Below are the volume per atom, formation energy and density of 20 crystals that contain phosphorus. None of these numbers comes from experiment. They were all calculated in UPET at the PET-OMAD-S level.

<table>
<tr><th>crystal</th><th>structure</th><th>volume per atom (Å³)</th><th>formation energy (eV/atom)</th><th>density (g/cm³)</th></tr>
<tr><td>AlP</td><td>rock salt</td><td>15.9</td><td>−0.37</td><td>3.0</td></tr>
<tr><td>AlGa5P6</td><td>Cm</td><td>20.2</td><td>−0.42</td><td>3.9</td></tr>
<tr><td>In2PN</td><td>R3m</td><td>20.2</td><td>0.06</td><td>5.7</td></tr>
<tr><td>GaAlP2</td><td>Cm</td><td>20.3</td><td>−0.48</td><td>3.2</td></tr>
<tr><td>HgP4</td><td>P2_1/c</td><td>20.7</td><td>0.04</td><td>5.2</td></tr>
<tr><td>Al2AsP</td><td>P-4m2</td><td>21.6</td><td>−0.49</td><td>3.1</td></tr>
<tr><td>Al2Ga5As4P3</td><td>R3m</td><td>21.6</td><td>−0.38</td><td>4.4</td></tr>
<tr><td>In3AsP2</td><td>P4mm</td><td>21.6</td><td>−0.03</td><td>6.2</td></tr>
<tr><td>CaZn2SbP</td><td>Pmmm</td><td>22.1</td><td>−0.39</td><td>4.9</td></tr>
<tr><td>Al2In3P5</td><td>R3m</td><td>23.3</td><td>−0.33</td><td>3.9</td></tr>
<tr><td>Cd6AsP3</td><td>R-3m</td><td>23.7</td><td>0.14</td><td>5.9</td></tr>
<tr><td>Na3PSe3</td><td>P2_13</td><td>24.3</td><td>−0.76</td><td>3.3</td></tr>
<tr><td>AlIn2AsP2</td><td>Imm2</td><td>24.5</td><td>−0.30</td><td>4.5</td></tr>
<tr><td>Cd3AsP</td><td>P-6m2</td><td>25.0</td><td>0.03</td><td>5.9</td></tr>
<tr><td>MgGeBiP</td><td>R3m</td><td>25.3</td><td>−0.03</td><td>5.5</td></tr>
<tr><td>LiZnPTeSe3</td><td>P1</td><td>25.7</td><td>−0.41</td><td>4.3</td></tr>
<tr><td>Al2Ga3Sb4P</td><td>Imm2</td><td>26.8</td><td>−0.16</td><td>4.8</td></tr>
<tr><td>GaInSbP</td><td>R3m</td><td>26.9</td><td>−0.06</td><td>5.2</td></tr>
<tr><td>Sr2PH</td><td>P3m1</td><td>28.8</td><td>−0.81</td><td>3.0</td></tr>
<tr><td>KBaInP2</td><td>P-4m2</td><td>37.3</td><td>−0.30</td><td>3.1</td></tr>
</table>

Start with the extremes. Cd6AsP3 has the highest formation energy in the table, at 0.14 eV/atom. Sr2PH has the lowest, at −0.81 eV/atom. The formation energy and the density tend to rise together in this table. A crystal with a higher formation energy will most often have a higher density. A few may break the pattern. Here is a case that breaks the rule. KBaInP2 has a formation energy of −0.30 eV/atom, LiZnPTeSe3 one of −0.41 eV/atom. So the formation energy is higher for KBaInP2. Its density is 3.1 g/cm³, though, and that is lower than 4.3 g/cm³ for LiZnPTeSe3.